Crystals that contain sulfur and their calculated maximum zone-centre phonon frequency without LO shift and formation energy

Calculations with PBE, carried out in VASP, provide the maximum zone-centre phonon frequency without LO shift and formation energy of the 10 crystals that contain sulfur listed in the table below. Whether each of these crystals can actually be prepared is not determined by calculations of this type, and several exist only on paper.

```
crystal              max. phonon at Γ, no LO shift (cm⁻¹)  formation energy (eV/atom)
Cu2S (Pn-3m)                                          417                     −0.0948
In3CuTe2S3 (P-62m)                                    345                     −0.1962
Sn2TeS (P4/mmm)                                        99                     −0.2572
Sn2SeS (Pmmn)                                         174                     −0.4132
ZnCdHgS3 (P3m1)                                       306                     −0.4874
BeS (NiAs type)                                       584                     −0.5445
K5NaS3 (P-62m)                                        276                     −0.8929
Rb4SnS4 (P-43m)                                       310                     −0.9475
SrLi4S2Br2 (P4/mmm)                                   456                     −1.5498
Eu2TeS (P4/mmm)                                       154                     −1.8229
```

No clear connection between the maximum zone-centre phonon frequency without LO shift and the formation energy can be discerned in these data. The formation energy ranges from −1.8229 eV/atom for Eu2TeS to −0.0948 eV/atom for Cu2S.